# Overview of crystals that contain chromium with calculated net spin moment per atom, density and volume per atom

This table gives calculated values, not measured ones: the net spin moment per atom, density and volume per atom of 9 crystals that contain chromium, obtained with rSCAN in VASP 6.6.1. We take the mean atomic mass from the formula, not from the calculations.

| crystal | net moment per atom (μB) | density (g/cm³) | mean atomic mass (u) | volume per atom (Å³) |
|---|---|---|---|---|
| CrFeAuPt (Pmm2) | 0.00 | 13.92 | 125.0 | 14.9 |
| CrFePdPt (Pmm2) | 0.00 | 11.97 | 102.3 | 14.2 |
| CrFeNiPt (Pmm2) | 0.01 | 11.69 | 90.4 | 12.8 |
| CrMoC2 (R-3m) | 0.50 | 7.39 | 43.0 | 9.7 |
| NbCrC2 (R-3m) | 0.55 | 6.85 | 42.2 | 10.2 |
| TaCrC2 (R-3m) | 0.58 | 10.49 | 64.2 | 10.2 |
| TaCrC2 (P4/mmm) | 0.62 | 10.32 | 64.2 | 10.3 |
| CrAgO2 (R-3m) | 0.75 | 6.66 | 48.0 | 12.0 |
| CrAuO2 (R-3m) | 0.75 | 9.70 | 70.2 | 12.0 |

CrAgO2 marks the lower end of the density values with 6.66 g/cm³, and CrFeAuPt the upper end with 13.92 g/cm³. The table shows a tendency for the mean atomic mass to increase along with the density. Counter to this tendency, the mean atomic mass of TaCrC2 (R-3m) (64.2 u) is lower than that of CrAuO2 (70.2 u), even though the density of TaCrC2 (R-3m) is higher (10.49 g/cm³ vs 9.70 g/cm³). The atoms of CrAuO2 are heavier on average, yet CrAuO2 is less dense than TaCrC2 (R-3m). They take up more room, 12.0 Å³ per atom against 10.2 Å³, and since density is the mean atomic mass divided by the volume per atom, this accounts for the difference. Averaged over the 3 crystals that contain platinum, the density is 12.53 g/cm³, compared with 8.57 g/cm³ for the rest. These results do not establish that every crystal listed can be synthesised. Some are known only as calculated structures.